Calculated lattice parameter c, mean nearest-neighbour distance, minimum optical phonon frequency and density of states near the Fermi level of crystals of the CdI2 type

All entries in the table come from r2SCAN+rVV10 calculations in VASP and give the lattice parameter c, mean nearest-neighbour distance, minimum optical phonon frequency and density of states near the Fermi level of 7 crystals of the CdI2 type.

```json
[
  {"crystal": "VS2", "c (Å)": 5.84, "mean nearest-neighbour distance (Å)": 2.3400, "min. optical phonon at Γ (cm⁻¹)": 230, "DOS within 0.2 eV of the Fermi level (states/eV per atom)": 0.7},
  {"crystal": "TaS2", "c (Å)": 5.94, "mean nearest-neighbour distance (Å)": 2.4687, "min. optical phonon at Γ (cm⁻¹)": 221, "DOS within 0.2 eV of the Fermi level (states/eV per atom)": 0.5},
  {"crystal": "PtSe2", "c (Å)": 5.28, "mean nearest-neighbour distance (Å)": 2.5176, "min. optical phonon at Γ (cm⁻¹)": 175, "DOS within 0.2 eV of the Fermi level (states/eV per atom)": 0.1},
  {"crystal": "TaSe2", "c (Å)": 6.32, "mean nearest-neighbour distance (Å)": 2.5964, "min. optical phonon at Γ (cm⁻¹)": 149, "DOS within 0.2 eV of the Fermi level (states/eV per atom)": 0.5},
  {"crystal": "NiTe2", "c (Å)": 5.30, "mean nearest-neighbour distance (Å)": 2.5772, "min. optical phonon at Γ (cm⁻¹)": 81, "DOS within 0.2 eV of the Fermi level (states/eV per atom)": 0.5},
  {"crystal": "PdTe2", "c (Å)": 5.18, "mean nearest-neighbour distance (Å)": 2.7151, "min. optical phonon at Γ (cm⁻¹)": 72, "DOS within 0.2 eV of the Fermi level (states/eV per atom)": 0.5},
  {"crystal": "CuBr2", "c (Å)": 5.99, "mean nearest-neighbour distance (Å)": 2.5622, "min. optical phonon at Γ (cm⁻¹)": -72, "DOS within 0.2 eV of the Fermi level (states/eV per atom)": 1.0}
]
```

A higher minimum optical phonon frequency mostly goes with a smaller mean nearest-neighbour distance, though not in every case. TaSe2 runs against this trend: its minimum optical phonon frequency is higher than that of CuBr2 (149 cm⁻¹ against −72 cm⁻¹), yet its mean nearest-neighbour distance is larger (2.5964 Å against 2.5622 Å).

The table reports phonon frequencies. Negative values correspond to imaginary frequencies and indicate that the structure cannot remain stable in this form.